# Table of lattice parameter c and Fermi velocity for crystals of the NiAs type

Using VASP and revTPSS, we obtained the lattice parameter c and Fermi velocity of 13 crystals of the NiAs type, listed in the table that follows.

```
crystal   c (Å)  mean Fermi velocity (×10⁵ m/s)
InP      6.5565                             6.7
GaAs     6.3697                             8.7
SiGe     5.8168                            10.9
CrS      5.7708                             2.8
MnBi     5.6777                             5.9
NbN      5.6087                             4.3
AuSn     5.5388                            11.4
AgSn     5.5083                            11.6
PtBi     5.4844                             9.1
BAs      5.4559                            11.4
PtSn     5.4440                            10.0
CoS      5.1346                             2.8
NiAs     4.9549                             5.7
```

Comparing the Fermi velocity with the lattice parameter c, no clear trend emerges across these crystals. InP has the largest lattice parameter c in the table, at 6.5565 Å, and NiAs has the smallest lattice parameter c, at 4.9549 Å.